## Maximum shift of a host atom and outward shift of the neighbours of tin vacancies

For 9 tin vacancies, I ran LDA calculations in VASP and collected the maximum shift of a host atom and outward shift of the neighbours in the table below.

| crystal | crystal structure | defect | max. shift of a host atom (Å) | mean outward shift of neighbours (Å) |
|---|---|---|---|---|
| CuSnO2 | Pm | Sn vacancy (site 2 of 3), cell of 23 atoms | 1.3 | 0.24 |
| Ge2Sn | P3m1 | Sn vacancy (site 2 of 2), cell of 23 atoms | 0.6 | −0.43 |
| Be2SiSnN4 | I-4 | Sn vacancy, cell of 31 atoms | 0.6 | 0.53 |
| Si2GeSn | Pmm2 | Sn vacancy, +2% biaxial strain in the (001) plane, cell of 31 atoms | 0.6 | −0.42 |
| HfGeSn2O8 | Cmm2 | Sn vacancy (site 2 of 2), cell of 23 atoms | 0.4 | 0.15 |
| Mg2SiSnN4 | I-4 | Sn vacancy, cell of 31 atoms | 0.3 | 0.25 |
| Ge2SnTe2Se | P3m1 | Sn vacancy, cell of 23 atoms | 0.2 | 0.07 |
| Sn4Se3S5 | R3m | Sn vacancy (next to 3 S and 3 Se), cell of 23 atoms | 0.2 | −0.01 |
| Sn4SeS7 | R3m | Sn vacancy (next to 6 S), cell of 23 atoms | 0.1 | −0.02 |

The Sn vacancy in Ge2Sn sits at the low end with an outward shift of the neighbours of −0.43 Å, and the Sn vacancy in Be2SiSnN4 at the high end with 0.53 Å. In this table the maximum shift of a host atom and the outward shift of the neighbours show no clear relation. Averaged over the 4 entries that contain germanium, the outward shift of the neighbours is −0.16 Å. The remaining crystals average 0.20 Å.